# Calculated density and volume per atom of crystals of space group P4/mmm

Calculations with PBEsol in VASP give the density and volume per atom for the 14 crystals of space group P4/mmm in the table below. We include the mean atomic mass for reference. It comes from the chemical formula, not from the calculations.

```
crystal     density (g/cm³)  mean atomic mass (u)  volume per atom (Å³)
Ba                     3.98                137.33                 57.37
YbY                    7.12                130.98                 30.57
KScS2                  2.86                 37.04                 21.54
LiTiCl5                2.56                 33.15                 21.53
NaScSe2                4.42                 56.47                 21.23
LaAl2Ru2B              6.84                 67.64                 16.42
TiPd                   8.57                 77.14                 14.94
SrZrO3                 5.28                 45.37                 14.26
FePt                  15.54                125.46                 13.41
AlRu                   7.94                 64.03                 13.39
K4Mg3CuF12             3.40                 26.04                 12.70
Cu2O3                  5.23                 35.02                 11.12
Be                     1.40                  9.01                 10.73
TiB                    4.72                 29.34                 10.33
```

The density ranges from 1.40 g/cm³ for Be up to 15.54 g/cm³ for FePt. There is a tendency for the mean atomic mass and the density to rise together: crystals with a higher mean atomic mass usually have a higher density. One exception: Ba has a higher mean atomic mass than AlRu (137.33 u against 64.03 u), while its density is lower (3.98 g/cm³ against 7.94 g/cm³). Ba is less dense than AlRu because its atoms take up more room, 57.37 Å³ per atom against 13.39 Å³. This more than makes up for their greater mass.